Results for crystals that contain oxygen: effective electron mass and maximum zone-centre phonon frequency without LO shift

We calculated the effective electron mass and maximum zone-centre phonon frequency without LO shift of 7 crystals that contain oxygen with PBE, using SIESTA, and collect the results here.

```
crystal    structure  electron mass (mₑ)  max. phonon at Γ, no LO shift (cm⁻¹)
ZrGe2SnO6      Fm-3m                 0.3                                841.23
ScAlO3           R3c                 3.3                                683.28
Ba2TaGaO6     P4/mmm                 0.4                                683.91
KLi2AuO2        I4mm                 1.1                                579.39
La4SeSO4        P2/m                 1.0                                458.69
CaSnBi2O6        R-3                 0.6                                584.88
Ba2TaSbO6        R-3                 0.4                                735.37
```

In this table, ZrGe2SnO6 has the highest maximum zone-centre phonon frequency without LO shift, at 841.23 cm⁻¹, and La4SeSO4 the lowest, at 458.69 cm⁻¹. In general, crystals with a larger effective electron mass have a lower maximum zone-centre phonon frequency without LO shift, although the relation is only approximate. One exception is ScAlO3, with an effective electron mass of 3.3 mₑ and a maximum zone-centre phonon frequency without LO shift of 683.28 cm⁻¹, compared with La4SeSO4, with an effective electron mass of 1.0 mₑ and a maximum zone-centre phonon frequency without LO shift of 458.69 cm⁻¹. Its effective electron mass is larger, but its maximum zone-centre phonon frequency without LO shift is higher.